**Table of density of states near the Fermi level and substitution energy for chlorine-doped crystals**

The table holds calculated density of states near the Fermi level and substitution energy. It covers 9 chlorine-doped crystals. The calculations used PBE in VASP 6.6.1.

<table>
<tr><th>crystal</th><th>crystal structure</th><th>defect</th><th>DOS within 0.4 eV of the Fermi level (states/eV per atom)</th><th>substitution energy (eV)</th></tr>
<tr><td>La6In2CO</td><td>P4/mmm</td><td>Cl-doped, cell of 40 atoms</td><td>0.678</td><td>3.123</td></tr>
<tr><td>PtIrO4</td><td>P-42_1m</td><td>Cl-doped, cell of 24 atoms</td><td>0.594</td><td>2.602</td></tr>
<tr><td>ScS</td><td>R-3m</td><td>Cl-doped, +3% biaxial strain in the (111) plane, cell of 32 atoms</td><td>0.578</td><td>1.269</td></tr>
<tr><td>Hf2S</td><td>P6_3/mmc</td><td>Cl-doped, cell of 24 atoms</td><td>0.500</td><td>1.775</td></tr>
<tr><td>ZrMoN2</td><td>P-6m2</td><td>Cl-doped, cell of 36 atoms</td><td>0.484</td><td>3.372</td></tr>
<tr><td>Cu3Se2S</td><td>Cmcm</td><td>Cl-doped, cell of 36 atoms</td><td>0.444</td><td>0.207</td></tr>
<tr><td>HfTaC2</td><td>R-3m</td><td>Cl-doped, cell of 28 atoms</td><td>0.252</td><td>2.265</td></tr>
<tr><td>HfC</td><td>rock salt</td><td>Cl-doped, cell of 32 atoms</td><td>0.202</td><td>0.793</td></tr>
<tr><td>YB2C2</td><td>P4/mbm</td><td>Cl-doped, cell of 30 atoms</td><td>0.132</td><td>5.230</td></tr>
</table>

Of all entries, Cl-doped YB2C2 has the highest substitution energy: 5.230 eV. At the other end is Cl-doped Cu3Se2S, with 0.207 eV. In this table the substitution energy and the density of states near the Fermi level show no clear relation. Split the table. The 3 crystals that contain sulfur average 1.084 eV in substitution energy. The others average 2.897 eV.